**Electron affinity and minimum direct gap: values for films with (11-20) faces**

The table below gives the electron affinity and minimum direct gap of 9 films with (11-20) faces, all calculated with LDA in CP2K 2026.2. All structures used here had first been relaxed with PBE.

| crystal | crystal structure | film | electron affinity (eV) | minimum direct gap (eV) |
|---|---|---|---|---|
| GaInAs2(11-20) | P3m1 | 6.3 Å | 4.495 | 1.175 |
| Al2AsP(11-20) | P3m1 | 7.9 Å | 3.966 | 1.809 |
| Zn2Hg2TeSe2S(11-20) | R3m | 10.7 Å | 4.770 | 0.762 |
| Y2O3(11-20) | P-3m1 | 11.0 Å | 1.864 | 2.905 |
| MgZnCdO3(11-20) | P3m1 | 4.7 Å | 4.734 | 1.018 |
| Al2Ga3Sb3As2(11-20) | R3m | 4.3 Å | 3.947 | 1.465 |
| Si3PbC4(11-20) | P3m1 | 8.1 Å | 4.191 | 0.289 |
| Tl3ICl2(11-20) | P-6m2 | 9.2 Å | 3.160 | 2.416 |
| AlGa2P3(11-20) | P3m1 | 7.8 Å | 4.396 | 1.509 |

The minimum direct gap and the electron affinity broadly move in opposite directions: where the former is larger, the latter is usually smaller. The tendency does not hold for GaInAs2(11-20) and Si3PbC4(11-20). With a minimum direct gap of 1.175 eV, GaInAs2(11-20) exceeds Si3PbC4(11-20) (0.289 eV), while its electron affinity of 4.495 eV is larger than the 4.191 eV of Si3PbC4(11-20). In this table the largest minimum direct gap belongs to Y2O3(11-20) (2.905 eV) and the smallest to Si3PbC4(11-20) (0.289 eV).